Results for point defects in crystals that contain germanium: maximum gap near the Fermi level and maximum atomic spin moment

For 15 point defects in crystals that contain germanium, the table reports the maximum gap near the Fermi level and maximum atomic spin moment as calculated with LDA in SIESTA. The crystal structures come from an earlier relaxation with a different method, PBEsol.

| crystal | crystal structure | defect | max. gap near the Fermi level (eV) | max. spin moment of an atom (μB) |
|---|---|---|---|---|
| MgZnGe2O6 | R3 | Zn-on-Ge antisite (site 2 of 2), cell of 40 atoms | 2.70 | 0.2 |
| CrGeTe3 | – | Te-on-Cr antisite, sheet, cell of 30 atoms | 0.43 | 2.9 |
| ZrHfGe2O8 | I-4 | N-doped, cell of 24 atoms | 2.68 | 0.7 |
| Ge3N4 | Fd-3m | 16.7% In | 1.31 | 0.2 |
| GeSb2Te4 | – | Ge vacancy, sheet, cell of 27 atoms | 0.36 | 0.0 |
| Na2GeO3 | Cmc2_1 | B-doped, cell of 36 atoms | 2.29 | 0.5 |
| Si3Ge3N8 | P-6 | C-doped, cell of 28 atoms | 1.93 | 0.7 |
| GeO2 | P3_121 | Ge vacancy, cell of 26 atoms | 1.62 | 1.0 |
| SiGeO4 | Cmmm | N-doped, cell of 24 atoms | 2.20 | 0.7 |
| Mg4Si2GeSnN8 | P1 | Si vacancy (site 1 of 2), cell of 31 atoms | 2.07 | 0.7 |
| Na3AlGeSe | Ima2 | Na vacancy (6-fold site), cell of 23 atoms | 0.41 | 0.3 |
| HfGeO4 | P6_3mc | As-doped, cell of 36 atoms | 2.29 | 0.8 |
| Mg2SiGeO6 | R3 | Mg vacancy (site 1 of 2), cell of 39 atoms | 4.28 | 0.3 |
| Si2GeO6 | C2 | 16.7% N | 3.30 | 0.8 |
| GeSnO4 | Cmmm | Ge vacancy, cell of 23 atoms | 1.18 | 0.6 |

The maximum atomic spin moment ranges from 0.0 μB for the Ge vacancy in GeSb2Te4 to 2.9 μB for the Te-on-Cr antisite in CrGeTe3. No clear pattern connects the maximum gaps near the Fermi level in this table with the maximum atomic spin moments.